For 8 crystals that contain tellurium, the band gap, effective electron mass and effective hole mass were calculated with LDA, using PySCF, and are collected in the following table. Before these calculations, the structures were relaxed with PBEsol. The mean atomic mass in the table was not calculated but follows from the formula of each crystal.

```
crystal     structure  mean atomic mass (u)  band gap (eV)  electron mass (mₑ)  hole mass (mₑ)
Ca2TeS         P4/mmm                 59.95          1.585                0.29            0.32
Ca4TeS3         Pm-3m                 48.01          1.884                0.34            0.37
Ca4Te3S         Pm-3m                 71.90          1.503                0.31            0.31
Li3BiTe3          R3c                 87.51          1.366                0.36            0.56
Cs2Te3         Cmc2_1                129.72          0.446                0.69            0.52
CdTe      zinc blende                120.00          0.597                0.05            0.12
CaTe        rock salt                 83.84          1.368                0.31            0.29
Cd4Te3Se        P-43m                113.93          0.431                0.04            0.11
```

Where the effective electron mass is larger, the effective hole mass is mostly larger too. Against this tendency, CaTe has a larger effective electron mass than Ca2TeS (0.31 mₑ against 0.29 mₑ) and still a smaller effective hole mass (0.29 mₑ against 0.32 mₑ). The effective hole mass ranges from 0.11 mₑ for Cd4Te3Se to 0.56 mₑ for Li3BiTe3.